We run PET-MAD-S 1.6 calculations in UPET on 12 germanium-doped crystals and collect their substitution energy and change in volume per atom in the table below.

```
crystal	crystal structure	defect	substitution energy (eV)	change in volume (%)
InSnO4	I-4m2	Ge-doped, cell of 30 atoms	0.15	-2.52
GaSb	zinc blende	Ge-doped, cell of 32 atoms	0.43	-1.55
Ti2CuSb3	P-4m2	Ge-doped, cell of 24 atoms	0.46	-0.84
InSb	Cmcm	Ge-doped, cell of 24 atoms	0.65	-0.08
Al5Ni2	R-3m	Ge-doped, cell of 28 atoms	0.41	0.11
AlCu	C2/m	Ge-doped, cell of 30 atoms	0.73	0.22
Th4AsP3	Im-3m	Ge-doped, cell of 32 atoms	1.10	0.26
Ta5Si3	I4/mcm	Ge-doped, cell of 32 atoms	0.77	0.41
Al3Ga2Sb2As3	R3m	Ge-doped, cell of 30 atoms	1.58	0.51
Ga3Te4	I4_1/amd	Ge-doped, cell of 28 atoms	0.59	0.54
ZnSiP2	I-42d	Ge-doped, cell of 32 atoms	0.46	0.67
HfC	rock salt	Ge-doped, cell of 32 atoms	2.88	3.38
```

The table shows a clear tendency. Crystals whose change in volume per atom is larger mostly have a substitution energy that is higher too. Compare Ge-doped ZnSiP2 with Ge-doped Th4AsP3. With 0.67 % against 0.26 %, Ge-doped ZnSiP2 has the larger change in volume per atom, yet its substitution energy of 0.46 eV comes out lower than the 1.10 eV we find for Ge-doped Th4AsP3. These are neutral defects, and the energies assume atoms are exchanged with the pure elements.